We calculated the maximum gap near the Fermi level and maximum atomic spin moment of 11 point defects in crystals that contain oxygen with LAK in VASP 6.6.1. The table collects the results. Prior to these calculations, the structures were relaxed with PBE.

```
crystal	crystal structure	defect	max. gap near the Fermi level (eV)	max. spin moment of an atom (μB)
NaAlO2	R-3m	Na vacancy, +1.2% biaxial strain in the (0001) plane, cell of 27 atoms	5.39	0.1
Ba2LuNbO6	Fm-3m	Ba vacancy, cell of 29 atoms	3.46	0.2
ZrHfSi2O8	I-4m2	16.7% B	4.71	0.2
CsAlO2	Fd-3m	Hg-doped, cell of 32 atoms	3.22	0.2
Mg2GeSnO6	R3	Sb-doped, cell of 40 atoms	2.03	0.2
LaTaO4	P2_1/c	Ta vacancy, cell of 23 atoms	2.73	0.4
MgZn2O3	P3m1	Zn vacancy (site 2 of 2), +0.75% biaxial strain in the (0001) plane, cell of 23 atoms	1.86	0.4
LiInSnO4	Pmc2_1	In vacancy, cell of 27 atoms	1.40	0.5
Ca2WMoO8	C2	6.25% N	1.76	0.6
HfSn3O8	C2/m	12.5% N	2.11	0.7
TiFeO3	R3c	Ge-doped, cell of 40 atoms	0.47	3.7
```

In the table, the largest maximum atomic spin moment belongs to Ge-doped TiFeO3 (3.7 μB) and the smallest maximum atomic spin moment to the Na vacancy in NaAlO2 (0.1 μB). A larger maximum atomic spin moment mostly goes with a smaller maximum gap near the Fermi level. Against this tendency, the Ta vacancy in LaTaO4 has a larger maximum atomic spin moment than Sb-doped Mg2GeSnO6 (0.4 μB and 0.2 μB) and still a larger maximum gap near the Fermi level (2.73 eV and 2.03 eV).